**Elastic constant C33 and Debye temperature of crystals of three elements**

The elastic constant C33 and Debye temperature were calculated for 15 crystals of three elements. The method is MACE-MPA-0. The program is MACE 0.3.16. The mean atomic mass comes from the formula, not from the calculations.

| crystal | structure | mean atomic mass (u) | C33 (GPa) | elastic Debye temperature (K) |
|---|---|---|---|---|
| Ge4Te3Se | R3m | 94.04 | 30 | 177.0 |
| RbBiTe2 | P6_3/mmc | 137.41 | 36 | 138.1 |
| MgSnTe2 | P4/mmm | 99.55 | 74 | 206.3 |
| InAlSb2 | R3m | 96.33 | 84 | 210.4 |
| Mg3CdO4 | P-4m2 | 31.17 | 126 | 438.2 |
| LuGaGe | P-6m2 | 105.77 | 133 | 234.1 |
| Zr5Bi3As | P6_3/mcm | 128.66 | 152 | 302.6 |
| LiPO2 | R-3m | 17.48 | 172 | 437.2 |
| Y3TiO6 | P-62m | 41.06 | 176 | 325.1 |
| Hf3Ge3N8 | P-6 | 61.82 | 200 | 255.0 |
| Ti2InB | P6_3/mmc | 55.34 | 215 | 411.5 |
| AlIn3N4 | P3m1 | 53.43 | 255 | 424.0 |
| Co4Ni3Mo | P-4m2 | 63.47 | 324 | 516.3 |
| GaIn4N5 | R-3m | 59.90 | 331 | 473.6 |
| ScNbO2 | R-3m | 42.47 | 402 | 584.0 |

The elastic constant C33 is highest for ScNbO2 (402 GPa) and lowest for Ge4Te3Se (30 GPa). Crystals with a higher Debye temperature mostly have a higher elastic constant C33. Compare Mg3CdO4 and Hf3Ge3N8. Mg3CdO4 has a higher Debye temperature, 438.2 K against 255.0 K. Yet its elastic constant C33 is lower, 126 GPa against 200 GPa. The 3 crystals that contain tellurium have a mean elastic constant C33 of 47 GPa. The others have a mean of 214 GPa.